## Defect formation energy and outward shift of the neighbours of point defects in crystals that contain aluminium from calculation

Below are 7 point defects in crystals that contain aluminium. For each one, UPET 0.3.1 calculations at the PET-OMAD-S level give the defect formation energy and outward shift of the neighbours shown.

```
crystal     crystal structure                                                                               defect  defect formation energy (eV)  mean outward shift of neighbours (Å)
La2Al2GaAs               Imm2                                                  La-on-Ga antisite, cell of 30 atoms                         1.762                                 −0.12
Ta2NbAl9                 C2/m                                           Al vacancy (site 2 of 4), cell of 23 atoms                         2.187                                 −0.04
V2AlC                P6_3/mmc                                                          C vacancy, cell of 31 atoms                         2.866                                  0.01
Al3GaPN3                 P3m1                                  N vacancy (next to 1 Al and 3 Ga), cell of 31 atoms                         3.174                                 −0.10
Al4Sb2AsP                  Pm                                                          P vacancy, cell of 31 atoms                         3.415                                 −0.09
ScAl2As3                P-6m2                                                         Sc vacancy, cell of 23 atoms                         3.876                                  0.05
Sc3AlN4                  Pmmm  N vacancy (site 3 of 3), +0.75% biaxial strain in the (100) plane, cell of 31 atoms                         4.251                                  0.06
```

The defect formation energy ranges from 1.762 eV for the La-on-Ga antisite in La2Al2GaAs up to 4.251 eV for the N vacancy in Sc3AlN4. Sort the table by outward shift of the neighbours, and the defect formation energy mostly increases along with it. The Al vacancy in Ta2NbAl9 does not fit this tendency: its outward shift of the neighbours is larger than that of the N vacancy in Al3GaPN3 (−0.04 Å against −0.10 Å), yet its defect formation energy is lower, 2.187 eV against 3.174 eV. The C vacancy in V2AlC likewise departs from the pattern when you set it beside the P vacancy in Al4Sb2AsP. Its outward shift of the neighbours is larger (0.01 Å versus −0.09 Å), but its defect formation energy is lower, with 2.866 eV against 3.415 eV. All defects are neutral, and their energies refer to atoms exchanged with the pure elements.